## Crystals that contain germanium: volume per atom, electronic permittivity, minimum optical phonon frequency and band gap

This table holds volume per atom, electronic permittivity, minimum optical phonon frequency and band gap for 8 crystals that contain germanium, all calculated in the unnamed code at the LDA level.

| crystal | volume per atom (Å³) | electronic relative permittivity | min. optical phonon at Γ (cm⁻¹) | band gap (eV) |
|---|---|---|---|---|
| Hf5GeN8 (I-4) | 12.397 | 8.72 | -61.29 | 1.63 |
| GeS2 (I-42d) | 22.010 | 6.70 | 91.38 | 2.08 |
| Si3Ge3N8 (Imm2) | 8.904 | 5.92 | 177.39 | 2.14 |
| Ge3N4 (P31c) | 12.172 | 5.05 | 113.23 | 2.47 |
| SiGeO4 (Cmmm) | 8.388 | 3.84 | 181.21 | 3.41 |
| GeO2 (P3_121) | 12.916 | 3.24 | 120.69 | 3.50 |
| Si5GeN8 (I-4) | 9.674 | 4.81 | 222.39 | 3.66 |
| HfGeO4 (F-43m) | 24.681 | 2.32 | 21.47 | 4.54 |

- The highest electronic permittivity in the table belongs to Hf5GeN8 (8.72), the lowest to HfGeO4 (2.32).
- In most pairs of crystals, the one with the larger band gap has the lower electronic permittivity.
- The tendency does not hold for Si5GeN8 and SiGeO4. Despite a larger band gap (3.66 eV against 3.41 eV), Si5GeN8 has a higher electronic permittivity, 4.81 against 3.84.

Read a negative number in the phonon table as an imaginary frequency. A mode of this kind shows that the structure is not stable in this arrangement.